### Results for crystals that contain fluorine: band gap and mean nearest-neighbour distance

The table below lists the band gap and mean nearest-neighbour distance of 10 crystals that contain fluorine, calculated with r2SCAN in VASP 6.6.1. Note the mean atomic mass column: it comes straight from the formula rather than from the calculations.

```
crystal	band gap (eV)	mean atomic mass (u)	mean nearest-neighbour distance (Å)
Na2NiF6 (Fm-3m)	2.21	24	1.966
KNaBeF4 (P6_3)	7.01	21	1.798
Cs2PO3F (Pnma)	5.29	52	1.981
LiAsF6 (R-3)	6.52	24	1.776
PbIF (P4/nmm)	2.39	118	2.830
Li2F (CdI2 type)	0.00	11	2.005
InF (CsCl type)	0.00	67	2.862
LiF (wurtzite)	8.72	13	1.853
Zr4HF3 (I-42m)	0.00	53	2.044
NaBiF4 (R-3m)	5.01	51	2.338
```

The largest mean nearest-neighbour distance here is that of InF, 2.862 Å, and the smallest is found for LiAsF6, 1.776 Å. As the mean nearest-neighbour distance becomes larger, the band gap mostly becomes smaller, with some exceptions. The trend does not hold everywhere. Compare PbIF and Li2F, with a mean nearest-neighbour distance of 2.830 Å and 2.005 Å respectively. Although PbIF has the larger mean nearest-neighbour distance, its band gap of 2.39 eV is larger than the 0.00 eV found for Li2F. Comparing LiF with LiAsF6 gives another counter-example: the mean nearest-neighbour distance of LiF is 1.853 Å and that of LiAsF6 is 1.776 Å, so LiF has the larger mean nearest-neighbour distance, but its band gap is larger, at 8.72 eV against 6.52 eV. Although the mean nearest-neighbour distance of Cs2PO3F (1.981 Å) is almost equal to that of Li2F (2.005 Å), their band gaps differ clearly, at 5.29 eV and 0.00 eV.